Crystals that contain yttrium: Young's modulus and bulk modulus

For 12 crystals that contain yttrium I have computed the Young's modulus and bulk modulus with PBE, using GPAW. The results are collected in the table below.

| crystal | structure | Young's modulus (GPa) | bulk modulus (GPa) |
|---|---|---|---|
| YB2 | P6/mmm | 352.62 | 165.6 |
| Y4P2Se2S | P-42m | 21.24 | 43.0 |
| Y4PTe3 | Pm-3m | 84.06 | 67.6 |
| Y2PS | P4/mmm | 150.03 | 90.3 |
| Y4P2S3 | P-43m | 27.68 | 47.7 |
| YH3 | ReO3 type | 38.70 | 35.6 |
| YPdBi | half-Heusler | 96.86 | 78.6 |
| Y4P2Se3 | P-43m | 18.70 | 41.1 |
| YHg | CsCl type | 72.18 | 65.3 |
| NaYS2 | R-3m | 72.47 | 45.3 |
| NaYF4 | R-3m | 71.93 | 49.5 |
| Y2O3 | P-3m1 | 118.82 | 140.3 |

There is a tendency, though not a strict one, for the bulk modulus to increase with the Young's modulus. I note an exception in YH3 and Y4P2Se2S. Although YH3 has a higher Young's modulus (38.70 GPa) than Y4P2Se2S (21.24 GPa), its bulk modulus of 35.6 GPa is lower than the 43.0 GPa found for Y4P2Se2S. Likewise, NaYS2 has a higher Young's modulus than NaYF4, at 72.47 GPa against 71.93 GPa, while its bulk modulus of 45.3 GPa is nonetheless lower than the value of 49.5 GPa for NaYF4.